**Films with (100) faces: calculated ionisation energy and minimum direct gap**

Listed below are 12 films with (100) faces, each with its ionisation energy and minimum direct gap as calculated with PBE in GPAW.

| crystal | crystal structure | film | ionisation energy (eV) | minimum direct gap (eV) |
|---|---|---|---|---|
| GaIn2Sb2As(100) | Imm2 | 8.9 Å | 4.62 | 0.75 |
| Al3Sb2P(100) | I-4m2 | 8.5 Å | 4.85 | 0.86 |
| GaIn2As3(100) | Imm2 | 6.4 Å | 4.94 | 0.88 |
| Mg2Zn3O5(100) | C2/m | 10.2 Å | 5.16 | 1.64 |
| In2AsP(100) | Pmn2_1 | 4.3 Å | 5.25 | 1.69 |
| MgBe2Pb2S5(100) | C2/m | 19.3 Å | 5.34 | 1.05 |
| BaSrZr2O6(100) | I-42m | 8.8 Å | 5.73 | 3.72 |
| Cs2PdI6(100) | I4/mmm | 9.2 Å | 5.83 | 0.91 |
| Mg2HF3(100) | – | 9 Å, H at the surface | 6.53 | 5.17 |
| SiGeN2O(100) | P2_1 | 19.3 Å | 6.79 | 2.96 |
| ZrO2(100) | P4_2/mnm | 4.9 Å | 7.58 | 4.32 |
| GeSnO4(100) | P-42_1m | 4.7 Å | 8.34 | 2.52 |

In general, a higher ionisation energy goes together with a larger minimum direct gap, though not in every case. For Cs2PdI6(100), the ionisation energy of 5.83 eV exceeds the 5.25 eV of In2AsP(100), yet its minimum direct gap is smaller, 0.91 eV against 1.69 eV, contrary to the trend.

GeSnO4(100) and Mg2HF3(100) likewise run against the tendency, since GeSnO4(100) combines a higher ionisation energy (8.34 eV versus 6.53 eV for Mg2HF3(100)) with a minimum direct gap of 2.52 eV, which is smaller than the 5.17 eV found for Mg2HF3(100). For the 3 crystals that contain indium, the minimum direct gap averages 1.11 eV, whereas the other crystals average 2.57 eV. Of the crystals listed, Mg2HF3(100) has the largest minimum direct gap, 5.17 eV, and GaIn2Sb2As(100) the smallest, 0.75 eV. For BaSrZr2O6(100) and Cs2PdI6(100), the ionisation energy is close (5.73 eV and 5.83 eV), whereas the minimum direct gap is not (3.72 eV and 0.91 eV).